Formation energy and mean nearest-neighbour distance across a set of crystals that contain tin

The following table summarises calculated formation energy and mean nearest-neighbour distance for 17 crystals that contain tin, obtained with PBEsol in VASP. The column for the mean atomic mass requires no calculation, as its values are determined by the chemical formula alone.

| crystal | structure | formation energy (eV/atom) | mean nearest-neighbour distance (Å) | mean atomic mass (u) |
|---|---|---|---|---|
| Ba3Ti2SnO9 | P4/mmm | -2.91 | 2.160 | 51.4 |
| Y2MgSnO6 | P4/mmm | -2.55 | 2.070 | 41.7 |
| BaCaSn4Pb2O12 | P4/mmm | -1.86 | 2.204 | 62.9 |
| K3Ba2NaSn2O8 | P1 | -1.84 | 2.274 | 48.8 |
| SnO2 | P6_322 | -1.32 | 1.935 | 50.2 |
| Li4GeSn3N4O4 | P1 | -1.07 | 1.908 | 36.0 |
| Sn2Pb2SeS3 | Pm | -0.49 | 2.870 | 103.4 |
| Zn2SnPb2S5 | R3m | -0.48 | 2.669 | 82.4 |
| Sn7PbTe4Se2S2 | P1 | -0.37 | 2.950 | 110.7 |
| ZnPt6Sn | Fm-3m | -0.37 | 2.788 | 169.3 |
| Ge3Sn2Se2S3 | Cm | -0.32 | 2.528 | 70.9 |
| CoPdSn4 | P4/mmm | -0.28 | 2.689 | 106.7 |
| InCo4Sn2Sb | I4/mmm | 0.33 | 2.517 | 88.7 |
| Si4Ge2SnC3 | P3m1 | 0.37 | 2.009 | 41.2 |
| GeSn5C6 | P31m | 0.70 | 2.091 | 61.5 |
| Si3SnC4 | Pm | 0.70 | 1.811 | 31.4 |
| SnPb2C3 | Imm2 | 1.22 | 2.211 | 94.9 |

The two ends of the range in mean nearest-neighbour distance are marked by Sn7PbTe4Se2S2, with 2.950 Å, and by Si3SnC4, with 1.811 Å. Sorting the crystals by mean nearest-neighbour distance reveals a general tendency for the mean atomic mass to be higher where the mean nearest-neighbour distance is larger. The trend does not hold for every pair. For K3Ba2NaSn2O8 the mean nearest-neighbour distance is 2.274 Å, larger than the 2.091 Å of GeSn5C6, but the mean atomic mass of K3Ba2NaSn2O8 is 48.8 u, which is lower than the 61.5 u found for GeSn5C6. Whether all of these crystals can be made is not something calculations of this kind can show, and some exist only on paper.